### Computed bulk modulus, minimum optical phonon frequency and volume per atom for crystals of space group Pm-3m

We worked through 8 crystals of space group Pm-3m in SevenNet 0.13.0, computing the bulk modulus, minimum optical phonon frequency and volume per atom of each with SevenNet-0, and the results went into the table below.

| crystal | bulk modulus (GPa) | min. optical phonon at Γ (cm⁻¹) | volume per atom (Å³) |
|---|---|---|---|
| Ti4C3N | 272.0 | 208.98 | 10.006 |
| Sr3PbF8 | 63.1 | 79.65 | 17.050 |
| Gd3TiC | 62.5 | 70.78 | 25.101 |
| LaLu3S4 | 99.0 | 60.84 | 20.983 |
| MgZn3Se4 | 68.3 | 25.78 | 19.855 |
| CoPd3Si8 | 127.0 | 10.73 | 15.550 |
| Ge4Te3Se | 61.5 | -116.52 | 26.167 |
| BaCa3O | 27.4 | -231.18 | 29.292 |

Looking down the bulk modulus column, Ti4C3N came out on top with 272.0 GPa, while BaCa3O was at the other end with 27.4 GPa. We saw volume per atom run against bulk modulus in the main, so that a higher bulk modulus usually went with a smaller volume per atom.

LaLu3S4 and Sr3PbF8 were among the cases that broke the trend. With 99.0 GPa, LaLu3S4 had a bulk modulus that was higher than the 63.1 GPa of Sr3PbF8, and still its volume per atom of 20.983 Å³ was larger than the 17.050 Å³ of Sr3PbF8. Sr3PbF8 had a bulk modulus of 63.1 GPa and Gd3TiC one of 62.5 GPa, nearly equal, yet the volume per atom of Sr3PbF8 was 17.050 Å³ and that of Gd3TiC was 25.101 Å³.

When we listed the phonon frequencies, we gave imaginary ones a minus sign. So a negative value in that table meant the structure was not stable in this form.